### Band gap, effective hole mass and density across a set of crystals that contain oxygen

Each row of the table is one of 9 crystals that contain oxygen, and the columns give the band gap, effective hole mass and density. These values were obtained by calculation with PBE in VASP 6.6.1.

| crystal | structure | band gap (eV) | hole mass (mₑ) | density (g/cm³) |
|---|---|---|---|---|
| Li6PbO5 | I4mm | 1.6 | 1.6 | 4.427 |
| ZrSiSn2O8 | C2/m | 2.1 | 1.8 | 5.859 |
| Ti2Sn3O10 | Cmmm | 1.6 | 1.8 | 5.718 |
| LuY2Bi3O9 | P31m | 2.2 | 0.6 | 8.485 |
| ZrHfTiPb3O9 | Cm | 2.8 | 0.8 | 8.483 |
| TaPb2BiO6 | I4/m | 1.5 | 0.5 | 9.709 |
| SrLiLaTi3O9 | P3m1 | 2.2 | 1.4 | 4.767 |
| ZrTiO4 | Cmmm | 2.1 | 2.1 | 4.734 |
| BaSr2P2O8 | R-3m | 5.3 | 2.1 | 4.628 |

Start by finding the ends of the range. TaPb2BiO6 has the highest density in the table, 9.709 g/cm³, and Li6PbO5 has the lowest density, 4.427 g/cm³. A crystal with a higher density will, more often than not, have a smaller effective hole mass. ZrSiSn2O8 and SrLiLaTi3O9 run against this tendency. ZrSiSn2O8 has the higher density of the two (5.859 g/cm³ and 4.767 g/cm³), while its effective hole mass is larger (1.8 mₑ and 1.4 mₑ). ZrTiO4 and Li6PbO5 break the trend as well: ZrTiO4 has the higher density (4.734 g/cm³ against 4.427 g/cm³), yet its effective hole mass of 2.1 mₑ is larger than the 1.6 mₑ of Li6PbO5. Group the crystals by whether they contain lead. The 3 that do have a mean density of 7.540 g/cm³, the others one of 5.699 g/cm³. Even with nearly equal density, at 4.767 g/cm³ for SrLiLaTi3O9 and 4.734 g/cm³ for ZrTiO4, the two crystals differ clearly in effective hole mass, which is 1.4 mₑ and 2.1 mₑ.

These calculations do not settle whether all of the crystals can be made. Some of them have so far only been studied on paper.